**Density and volume per atom of elemental crystals**

So we have 13 elemental crystals. For each, the table shows the density and volume per atom, calculated with r2SCAN. The code was the unnamed code.

\begin{tabular}{lrrr}
\hline
crystal & structure & density (g/cm³) & volume per atom (Å³) \\
\hline
Co & P6\_3/mmc & 9.16 & 10.69 \\
P & R-3m & 3.56 & 14.46 \\
W & P6\_3/mmc & 18.18 & 16.79 \\
Ge & Imma & 6.46 & 18.66 \\
Cl & fcc & 2.85 & 20.66 \\
Cl & I4/mmm & 2.55 & 23.09 \\
In & P6\_3/mmc & 7.21 & 26.46 \\
P & Cmme & 1.86 & 27.69 \\
La & P6\_3/mmc & 6.18 & 37.33 \\
Na & bcc & 1.01 & 37.63 \\
I & hcp & 5.54 & 38.04 \\
Rb & Pnma & 1.46 & 97.29 \\
Cs & bcc & 1.80 & 123.55 \\
\hline
\end{tabular}

For the volume per atom, the two ends are Cs at 123.55 Å³ and Co at 10.69 Å³. Now compare the density with the volume per atom. A higher density mostly comes with a smaller volume per atom. But look at In and P (R-3m). In has the higher density, 7.21 g/cm³ against 3.56 g/cm³. Yet its volume per atom is larger: 26.46 Å³ against 14.46 Å³. Look at the mean atomic masses. For In it is 115 u. For P (R-3m) it is 31 u. Density is mean atomic mass over volume per atom. So In ends up denser, even with the larger volume per atom.